We calculated the maximum instantaneous d-shell moment and maximum lasting d-shell moment of 9 crystals that contain fluorine with PBEsol+DMFT, using w2dynamics, and the results are collected in the table. For the structures themselves we relied on a previous relaxation with PBEsol. DMFT describes the paramagnet at 600 K.

\begin{tabular}{lrr}
\hline
crystal & max. instantaneous moment of a d shell (μB) & max. lasting moment of a d shell (μB) \\
\hline
PdSnF6 (R-3) & 1.9 & 1.830 \\
MgMoF6 (R-3) & 2.1 & 1.869 \\
MnNiF6 (R-3) & 3.1 & 2.959 \\
MnCoF6 (R-3) & 3.1 & 2.963 \\
Sr2Fe2Se2OF2 (I4/mmm) & 3.8 & 3.785 \\
MnPbAsF (P4/nmm) & 4.4 & 4.327 \\
CaMnAsF (P4/nmm) & 4.4 & 4.350 \\
BaMnAsF (P4/nmm) & 4.6 & 4.535 \\
TiMnF6 (R-3) & 4.9 & 4.893 \\
\hline
\end{tabular}

There is a tendency here: where the maximum instantaneous d-shell moment is larger, the maximum lasting d-shell moment is mostly larger as well. The largest maximum instantaneous d-shell moment in the table belongs to TiMnF6, at 4.9 μB, and the smallest to PdSnF6, at 1.9 μB.